**Lattice parameter a and maximum atomic spin moment for a set of crystals of space group Fm-3m that contain boron**

For 12 crystals of space group Fm-3m that contain boron, the lattice parameter a and maximum atomic spin moment were calculated with PBE, using VASP, and the results are collected in the following table. No calculation is needed for the mean atomic mass, which is determined by the formula of each crystal.

| crystal | a (Å) | mean atomic mass (u) | max. spin moment of an atom (μB) |
|---|---|---|---|
| V2Ru21B6 | 11.27 | 78.94 | 0.0 |
| Mn21Sn2B6 | 10.70 | 50.21 | 2.2 |
| Ni20Sn3B6 | 10.67 | 54.99 | 0.0 |
| Co12Ni8B6Sb3 | 10.66 | 55.41 | 1.1 |
| Zr2Fe8Co13B6 | 10.64 | 50.35 | 1.7 |
| In2Co21B6 | 10.58 | 52.83 | 1.8 |
| Ni21B6Sb2 | 10.57 | 53.14 | 0.0 |
| Ga2Fe12Co9B6 | 10.55 | 48.44 | 2.2 |
| ZnFe12Co10B6 | 10.52 | 47.92 | 2.2 |
| Mn15Fe8B6 | 10.49 | 46.06 | 2.7 |
| Zn2GaNi20B6 | 10.49 | 49.63 | 0.0 |
| Cr3Ni20B6 | 10.46 | 48.09 | 2.7 |

Of the crystals listed, V2Ru21B6 has the largest lattice parameter a (11.27 Å), while Cr3Ni20B6 has the smallest lattice parameter a (10.46 Å). A tendency can be seen in the table: where the lattice parameter a is larger, the mean atomic mass is usually higher too. Exceptions do occur. For Mn21Sn2B6, a lattice parameter a of 10.70 Å is found together with a mean atomic mass of 50.21 u, and for Ni21B6Sb2, a lattice parameter a of 10.57 Å together with a mean atomic mass of 53.14 u. Thus Mn21Sn2B6 has the larger lattice parameter a, but its mean atomic mass is lower.